VASP 6.6.1 calculations at the PBEsol level provide the maximum atomic spin moment and mean nearest-neighbour distance listed here for 20 crystals that contain manganese.

| crystal | structure | max. spin moment of an atom (μB) | mean nearest-neighbour distance (Å) |
|---|---|---|---|
| Mn2CuIr | C2/m | 2.6 | 2.56 |
| Zr3Mn8Si | P3m1 | 0.7 | 2.47 |
| Mn2AlInCd2Cu2 | P4mm | 3.2 | 2.69 |
| Mn3Se2 | P4mm | 2.5 | 2.40 |
| ScMnS2 | P4/mmm | 4.0 | 2.55 |
| Mn3Ni3Sn2 | Amm2 | 2.3 | 2.51 |
| Ca2MnZnO6 | P4/mmm | 1.8 | 1.99 |
| Mn4Ga5Ni | P4/mmm | 2.5 | 2.57 |
| MnSb | Cmcm | 2.6 | 2.65 |
| TiMn6Al3As3 | P-6m2 | 2.0 | 2.50 |
| Y2Mn2AlSb | Amm2 | 2.8 | 2.74 |
| Mn3O4 | Fdd2 | 4.1 | 1.91 |
| Mn3Co3S2O4 | C2/m | 2.7 | 2.04 |
| MnZnTe2 | P4/mmm | 3.9 | 2.82 |
| MnGaPt2 | Heusler | 3.7 | 2.66 |
| MnFeNi9Pd | P4mm | 3.2 | 2.47 |
| MnFeCo3Ni3 | Pmm2 | 2.6 | 2.44 |
| Mn3Co3SO5 | P31m | 3.7 | 1.99 |
| Mn2Fe5Co3 | P4/mmm | 2.7 | 2.41 |
| CaZrMn4Si4 | C2/m | 1.9 | 2.43 |

Of all entries, Mn3O4 has the largest maximum atomic spin moment, at 4.1 μB, and Zr3Mn8Si the smallest, at 0.7 μB. Across the table, knowing the maximum atomic spin moment of a crystal says little about its mean nearest-neighbour distance. Calculations of this kind do not show whether all of these crystals can be made, and some of them exist only on paper.